Calculated net spin moments per atom of 12 crystals of three elements are given below. Method: PBE. Program: VASP. Geometry relaxation was done separately, with PBEsol. Mean atomic masses are taken from the formulas, not from the calculations.

```
crystal	mean atomic mass (u)	net moment per atom (μB)
Fe3CoPt2 (P3m1)	102.8	1.68
LiMn2O3 (C2/c)	27.5	1.33
MnZnTe2 (P-4m2)	93.9	1.24
Mn3Ni8Pt (C2/m)	69.1	1.17
Fe3NiB2 (Fmm2)	41.3	1.00
LaMn4In8 (I4/mmm)	98.2	0.83
CrTlF3 (cubic perovskite)	62.7	0.80
AlCoNi6 (P4/mmm)	54.8	0.56
FeCoB2 (I-4m2)	34.1	0.38
ZrHf3Mn8 (P3m1)	88.8	0.34
CeCuSn (P6_3/mmc)	107.5	0.32
Nb4MnS8 (P6_3/mmc)	52.5	0.25
```

Of the crystals listed, Fe3CoPt2 has the largest net spin moment per atom and Nb4MnS8 the smallest. No clear connection between net spin moment per atom and mean atomic mass is apparent here.